For 15 crystals of space group R-3m, the elastic constant C12 and elastic constant C13 were calculated with PET-OMAD-S, using UPET 0.3.1, and the results are collected in the following table.

\begin{tabular}{lrr}
\hline
crystal & C12 (GPa) & C13 (GPa) \\
\hline
TaW6Mo & 204 & 201.25 \\
Nb4VC5 & 164 & 197.51 \\
Co4CuPt3O8 & 132 & 171.03 \\
Co2PF & 124 & 126.19 \\
Ta3Al3N8 & 173 & 100.40 \\
YScAl2N4 & 134 & 81.41 \\
La2PN & 84 & 70.36 \\
MgGeO2 & 69 & 50.88 \\
V2O3 & 190 & 47.61 \\
Ni3Pb2O2 & 63 & 39.34 \\
K3Cu3P2 & 14 & 20.60 \\
K5Br2Cl3 & 10 & 13.86 \\
K4HgP2 & 11 & 8.92 \\
Cs4HgP2 & 10 & 8.02 \\
Rb4HgP2 & 10 & 7.87 \\
\hline
\end{tabular}

The elastic constant C12 of Co4CuPt3O8, 132 GPa, lies close to that of YScAl2N4, 134 GPa. The elastic constant C13, however, is 171.03 GPa for Co4CuPt3O8 and 81.41 GPa for YScAl2N4. A tendency can be seen in the table: a higher elastic constant C12 mostly comes with a higher elastic constant C13. Not every pair follows this pattern. For V2O3 the elastic constant C12 is 190 GPa and for Co2PF it is 124 GPa, so V2O3 has the higher elastic constant C12, yet the elastic constant C13 of V2O3, 47.61 GPa, is lower than the 126.19 GPa of Co2PF.